# The formation energy and mean nearest-neighbour distance of crystals that contain aluminium

Calculations with SevenNet-l3i5 in SevenNet have given us the formation energy and mean nearest-neighbour distance of 7 crystals that contain aluminium, which are set out in the table below.

| crystal | formation energy (eV/atom) | mean nearest-neighbour distance (Å) |
|---|---|---|
| Na2AlGaO4 (C2/m) | -2.1669 | 2.07 |
| YAlNi (P-62m) | -0.6246 | 2.69 |
| Sc2AlInN4 (Cmmm) | -1.1325 | 2.18 |
| Sc3Zn2AlO8 (R-3m) | -2.8029 | 2.01 |
| AlGaIn2Sb4 (P-4m2) | -0.1316 | 2.75 |
| AlGa2P2N (Imm2) | -0.4319 | 2.17 |
| TiAlGa2O6 (R3) | -2.3254 | 1.93 |

As the mean nearest-neighbour distance becomes larger, the formation energy generally becomes higher as well, though a few crystals may depart from this pattern. This tendency does not hold everywhere. YAlNi has a larger mean nearest-neighbour distance than AlGa2P2N (2.69 Å against 2.17 Å), yet its formation energy of -0.6246 eV/atom is lower than the -0.4319 eV/atom of AlGa2P2N. The mean nearest-neighbour distance ranges from 1.93 Å for TiAlGa2O6 up to 2.75 Å for AlGaIn2Sb4.

It should be kept in mind that these calculations say nothing about whether every crystal listed can be synthesised, and some are known only from theory.